How crystals of space group P3m1 compare in maximum zone-centre phonon frequency without LO shift, elastic constant C33 and volume per atom

Using MACE-MPA-0 as implemented in MACE, we computed the maximum zone-centre phonon frequency without LO shift, elastic constant C33 and volume per atom of 17 crystals of space group P3m1, and the table shows them side by side. The mean atomic mass is not a calculated result. It follows directly from the chemical formula.

| crystal | mean atomic mass (u) | max. phonon at Γ, no LO shift (cm⁻¹) | C33 (GPa) | volume per atom (Å³) |
|---|---|---|---|---|
| Mg2Mn4SeS5 | 42 | 332 | 61.9 | 23.474 |
| Hf5NbC3N3 | 89 | 524 | 473.1 | 11.829 |
| MnZnO2 | 38 | 465 | 149.1 | 13.236 |
| CoNiRu | 73 | 240 | 394.6 | 12.194 |
| CoIrRu | 117 | 217 | 488.4 | 13.273 |
| Zn4Te2SeS | 78 | 276 | 100.1 | 25.842 |
| GaCuPtAs | 101 | 210 | 204.5 | 16.963 |
| Sr3SiS | 65 | 225 | 29.2 | 35.835 |
| TiCu | 56 | 228 | 196.7 | 14.641 |
| In6AsP2N3 | 72 | 505 | 127.5 | 21.244 |
| TaGaN2 | 70 | 601 | 224.0 | 12.526 |
| Pt3Ir5Si4 | 138 | 358 | 166.2 | 14.996 |
| PdPtSi | 110 | 323 | 165.5 | 15.411 |
| NbCrWN3 | 62 | 572 | 673.2 | 9.887 |
| CaCd2SbP | 84 | 194 | 67.7 | 26.243 |
| Si6GePb2C7 | 46 | 836 | 172.0 | 13.595 |
| Al2Ga4PN5 | 36 | 682 | 268.9 | 12.703 |

At the top stands Sr3SiS, whose volume per atom of 35.835 Å³ is the largest in the table. At the other end lies NbCrWN3, at 9.887 Å³. A larger volume per atom generally goes with a lower elastic constant C33 here, although individual crystals may not follow it.

The rule does not hold for every pair. GaCuPtAs has a larger volume per atom than MnZnO2 (16.963 Å³ against 13.236 Å³), yet a higher elastic constant C33 (204.5 GPa against 149.1 GPa). A close match in volume per atom does not guarantee one in elastic constant C33. MnZnO2 (13.236 Å³) and CoIrRu (13.273 Å³) show this, with elastic constants C33 of 149.1 GPa and 488.4 GPa.